Worked example: maximum gap near the Fermi level and maximum atomic spin moment of point defects in crystals that contain oxygen

For this exercise, 6 point defects in crystals that contain oxygen were calculated with PBE in Quantum ESPRESSO 7.5, and the table gives their maximum gap near the Fermi level and maximum atomic spin moment. The crystal structures used here had been relaxed beforehand with PBEsol.

| crystal | crystal structure | defect | max. gap near the Fermi level (eV) | max. spin moment of an atom (μB) |
|---|---|---|---|---|
| Si2CO6 | C2 | N-doped, cell of 54 atoms | 2.107 | 0.2 |
| ZrO2 | Pca2_1 | 25% Nb | 2.984 | 0.4 |
| ZrTiO4 | Cm | 25% V | 1.831 | 0.7 |
| Al2O3 | C2/m | 8.33% F | 3.023 | 0.1 |
| MgO | rock salt | Sb-doped, cell of 32 atoms | 3.053 | 0.1 |
| BaSrHf2O6 | Cmmm | 16.7% N | 2.458 | 0.6 |

Here the maximum atomic spin moment and the maximum gap near the Fermi level tend to move in opposite directions. Check ZrO2 with 25% Nb and N-doped Si2CO6 for yourself. ZrO2 with 25% Nb has the larger maximum atomic spin moment (0.4 μB, against 0.2 μB for N-doped Si2CO6), yet its maximum gap near the Fermi level (2.984 eV) is larger than that of N-doped Si2CO6 (2.107 eV). The maximum gap near the Fermi level ranges from 1.831 eV for ZrTiO4 with 25% V up to 3.053 eV for Sb-doped MgO.